### Density, lattice parameter a and density of states near the Fermi level in crystals of space group P3m1 that contain nitrogen

I calculated the density, lattice parameter a and density of states near the Fermi level of 7 crystals of space group P3m1 that contain nitrogen with PBE+D3(BJ) in CP2K 2026.2, and the table below lists the results.

| crystal | density (g/cm³) | a (Å) | DOS within 0.2 eV of the Fermi level (states/eV per atom) |
|---|---|---|---|
| In4Sb3N | 5.76 | 4.37 | 0.22 |
| In3AsPN | 5.52 | 4.01 | 0.12 |
| AlInSbN | 5.31 | 3.91 | 0.21 |
| GaInAsN | 5.88 | 3.78 | 0.11 |
| AlGa3As2N2 | 5.18 | 3.56 | 0.13 |
| Al2PN | 2.76 | 3.47 | 0.26 |
| Al2GaAsN2 | 4.56 | 3.28 | 0.20 |

Of all entries, In4Sb3N comes out with the largest lattice parameter a (4.37 Å), while Al2GaAsN2 has the smallest (3.28 Å). Crystals with a higher density mostly have a larger lattice parameter a as well, though not without exceptions. Compare GaInAsN with In3AsPN: the first has the higher density (5.88 g/cm³ against 5.52 g/cm³) and still the smaller lattice parameter a (3.78 Å against 4.01 Å).